Table of gap between filled and empty levels and maximum atomic spin moment for point defects in crystals that contain chlorine

All values of gap between filled and empty levels and maximum atomic spin moment in this table come from r2SCAN calculations performed with the unnamed plane-wave code on 11 point defects in crystals that contain chlorine. Before these calculations, the structures had been relaxed with PBEsol.

| crystal | crystal structure | defect | gap between filled and empty levels (eV) | max. spin moment of an atom (μB) |
|---|---|---|---|---|
| K4Br3Cl | Im-3m | Br vacancy, cell of 31 atoms | 0.52 | 0.015 |
| K3I2Cl | C2/m | I vacancy, +2.4% biaxial strain in the (11-20) plane, cell of 23 atoms | 0.22 | 0.018 |
| Cs3Rb3IBr2Cl3 | Cmm2 | Cl vacancy (next to 2 Br, 4 Cl, 4 Cs and 4 Rb), cell of 35 atoms | 0.68 | 0.020 |
| Cs2AlAgCl6 | Fm-3m | Ag vacancy, cell of 39 atoms | 0.00 | 0.145 |
| Ag5PS4Cl2 | Amm2 | Sb-doped, cell of 36 atoms | 0.21 | 0.161 |
| KClO3 | P2_1/m | Cl vacancy, cell of 39 atoms | 1.83 | 0.299 |
| Cd2H2BrClO2 | P3m1 | 11.1% S | 0.00 | 0.450 |
| LuYCl6 | – | Te-doped, sheet, cell of 32 atoms | 1.23 | 0.522 |
| Sr2CrClO4 | Pbcm | Se-doped, cell of 32 atoms | 0.00 | 0.643 |
| MnH4Cl2O2 | C2/m | Cr-doped, cell of 36 atoms | 1.66 | 4.131 |
| Na6MnCl8 | Fm-3m | Cl vacancy (6-fold site), cell of 29 atoms | 0.44 | 4.436 |

For these entries, knowing the gap between filled and empty levels does not allow the maximum atomic spin moment to be judged in any clear way.